Here we look at 12 films with (11-20) faces. For each one, the electron affinity, ionisation energy and band gap were calculated with HSE06, using VASP 6.6.1. Note for beginners: the structures were not relaxed with the same method. That step was done beforehand with PBE.

```
crystal            crystal structure             film  electron affinity (eV)  ionisation energy (eV)  band gap (eV)
Li4SeS(11-20)                   R-3m            8.3 Å                   1.745                   5.924          4.179
NaCuCl2(11-20)                  P3m1            6.1 Å                   2.232                   6.081          3.849
Mg5Se2S3(11-20)                  R3m            6.2 Å                   2.869                   6.700          3.831
Al2PN(11-20)                     R3m            3.4 Å                   2.898                   6.460          3.562
LuYSe2F2(11-20)                 R-3m            6.1 Å                   2.506                   5.468          2.963
Si3Sn(11-20)                    P3m1  6.1 Å, H-capped                   2.854                   5.536          2.682
Ga2In2AsP3(11-20)                R3m            4.1 Å                   3.352                   5.881          2.528
MgCd2O3(11-20)                  P3m1            5.2 Å                   3.887                   6.373          2.486
ZnHgSeS(11-20)                   R3m            8.3 Å                   4.299                   6.352          2.053
CdHgS2(11-20)                    R3m            8.4 Å                   4.412                   6.412          2.000
AlInAsP(11-20)                   R3m           12.4 Å                   3.805                   5.500          1.695
MgAl2N2(11-20)                  R-3m            9.1 Å                   2.902                   4.389          1.487
```

As a rule, crystals with a larger electron affinity have a smaller band gap, though there are exceptions. Compare MgCd2O3(11-20) with MgAl2N2(11-20). Although MgCd2O3(11-20) has the larger electron affinity of the two (3.887 eV and 2.902 eV), its band gap of 2.486 eV is larger than the 1.487 eV of MgAl2N2(11-20). The largest band gap in this table is that of Li4SeS(11-20), 4.179 eV, while the smallest is that of MgAl2N2(11-20), 1.487 eV.